For 11 films that contain aluminium, the band gap, ionisation energy and electron affinity were calculated with HSE06@PBE, using GPAW. The results are given in the following table. Structural relaxation had been carried out earlier with PBEsol, not with the method of these calculations.

| crystal | crystal structure | film | band gap (eV) | ionisation energy (eV) | electron affinity (eV) |
|---|---|---|---|---|---|
| Al2GaN3(100) | Cmc2_1 | 4.7 Å | 3.044 | 6.3 | 3.3 |
| Al3InN4(010) | Cm | 8.0 Å | 2.818 | 6.3 | 3.5 |
| Al2AsP(11-20) | P3m1 | 7.9 Å | 2.456 | 6.1 | 3.6 |
| Al2GaIn2P5(010) | Cm | 7.9 Å | 2.111 | 5.9 | 3.8 |
| AlInAsP(010) | Cc | 8.2 Å | 1.960 | 5.7 | 3.8 |
| AlGaAsP(11-20) | – | 8 Å, As at the surface | 1.734 | 5.6 | 3.9 |
| AlGa2As3(100) | Imm2 | 10.1 Å | 1.414 | 5.4 | 4.0 |
| Al2GaInP4(010) | Cm | 5.9 Å | 1.190 | 6.0 | 4.8 |
| Al2BAs3(11-20) | P3m1 | 9.5 Å | 1.136 | 5.4 | 4.2 |
| AlGa2Sb3(010) | Imm2 | 19.5 Å | 1.049 | 4.9 | 3.8 |
| Al3As2P(010) | Cc | 6.0 Å | 0.854 | 5.8 | 4.9 |

The data indicate that a smaller band gap is usually found alongside a larger electron affinity. Compared with AlGa2Sb3(010), AlGa2As3(100) has a larger electron affinity, 4.0 eV against 3.8 eV. Its band gap, however, is larger: 1.414 eV against 1.049 eV. The electron affinity ranges from 3.3 eV for Al2GaN3(100) to 4.9 eV for Al3As2P(010).